Table: shear modulus and mean nearest-neighbour distance for crystals that contain nickel

The table below lists the shear modulus and mean nearest-neighbour distance of 18 crystals that contain nickel, all calculated with PET-OMat-S in UPET 0.3.1.

| crystal | structure | shear modulus (GPa) | mean nearest-neighbour distance (Å) |
|---|---|---|---|
| NiPt3 | Cu3Au type | 74.65 | 2.74 |
| Zr2InNiAu | Cmmm | 50.34 | 2.70 |
| TiAl2Ni | Heusler | 29.37 | 2.64 |
| Ta4NiPt | I422 | 87.57 | 2.63 |
| CoNiTe2 | R-3m | 18.67 | 2.63 |
| CoNiMo2 | Pmmm | 102.61 | 2.61 |
| Mn5Ni4Pt3 | Pm | 73.24 | 2.59 |
| Fe2Ni3Ru3 | Pmmm | 99.36 | 2.56 |
| Al4NiCuIr2 | Cmmm | 79.26 | 2.55 |
| Fe2Ni3Pt3 | Pmm2 | 85.12 | 2.53 |
| Co3Ni2Pd2 | R3m | 81.40 | 2.53 |
| Al8Ni2PtRu | C2 | 46.29 | 2.52 |
| MnFe4Ni8PdPt2 | Fmm2 | 79.79 | 2.52 |
| Ni2Cu3 | C2/m | 68.50 | 2.50 |
| Al5In4Ni6 | R3 | 65.01 | 2.49 |
| Fe7Ni2W | Amm2 | 62.63 | 2.47 |
| TaCo2Ni | Pmm2 | 76.47 | 2.47 |
| CoNi2RuGe4 | Pm | 65.93 | 2.39 |

Plotting the mean nearest-neighbour distance against the shear modulus for this set gives no clear pattern. No crystal in the table has a shear modulus above that of CoNiMo2 (102.61 GPa) or below that of CoNiTe2 (18.67 GPa).